For 11 arsenic-doped crystals we have calculated the substitution energy, change in volume per atom and maximum gap near the Fermi level with r2SCAN+D3(BJ)-ATM, and the runs were done in the unnamed code. The results are tabulated below.

```
crystal    crystal structure                                                              defect  substitution energy (eV)  change in volume (%)  max. gap near the Fermi level (eV)
MgAl2O4                 Cmcm                                          As-doped, cell of 70 atoms                    11.252                 4.189                               2.785
CaO                rock salt                                          As-doped, cell of 32 atoms                     8.351                 5.917                               2.687
TiO2                    Pnma                                          As-doped, cell of 24 atoms                     7.203                 5.452                               0.682
ZnS                   P6_3mc                                          As-doped, cell of 48 atoms                     4.278                 1.301                               1.250
Zn2PN3                Cmc2_1                                          As-doped, cell of 36 atoms                     2.835                 1.619                               2.928
Cd3SeS2                   Cm                                          As-doped, cell of 36 atoms                     2.356                -0.187                               1.053
MoSeS                    R3m  As-doped, −3% biaxial strain in the (0001) plane, cell of 36 atoms                     2.350                -0.681                               1.067
W2SeS3                  P3m1                                          As-doped, cell of 24 atoms                     2.116                -0.092                               0.920
CdCu2GeS4             Pmn2_1                                          As-doped, cell of 32 atoms                     1.693                 0.923                               0.730
Sb2TeSe2                 R3m                                          As-doped, cell of 35 atoms                     1.088                -0.848                               0.518
Sc4C3                  I-43d                                          As-doped, cell of 28 atoms                     0.079                 4.657                               0.430
```

Of the crystals listed, As-doped Zn2PN3 has the largest maximum gap near the Fermi level, at 2.928 eV, whilst As-doped Sc4C3 has the smallest, at 0.430 eV. By and large, the maximum gap near the Fermi level rises with the substitution energy. Crystals whose substitution energy is higher tend to have a maximum gap near the Fermi level that is larger. As-doped TiO2 goes against this: its substitution energy is higher than that of As-doped MoSeS (7.203 eV against 2.350 eV), yet its maximum gap near the Fermi level is smaller (0.682 eV against 1.067 eV).